Crystals of two elements: Fermi velocities

We calculated the Fermi velocities of 14 crystals of two elements with LAK. The calculations used VASP 6.6.1. The table gives the results. We used structures relaxed with r2SCAN. The mean atomic mass comes from the chemical formula, not from the calculations.

```
crystal             mean atomic mass (u)  mean Fermi velocity (×10⁵ m/s)
GeSn (NiAs type)                      96                          10.059
IrRu3 (Pmm2)                         124                           6.043
AlGa (C2/m)                           48                          13.601
CoSi (C2/m)                           44                           2.291
TiMo (CsCl type)                      72                           4.345
PdGe (zinc blende)                    90                           9.518
PdGe (NiAs type)                      90                           9.205
Fe3Pt (Cu3Au type)                    91                           3.163
NiRu3 (Pmm2)                          90                           3.672
SiC (WC type)                         20                          11.791
PtSb (NiAs type)                     158                           8.125
InAg3 (Cu3Au type)                   110                          13.125
CsO2 (I4/mmm)                         55                           0.952
AgW3 (P2/m)                          165                           3.866
```

In this table, mean atomic mass and Fermi velocity show no clear relation.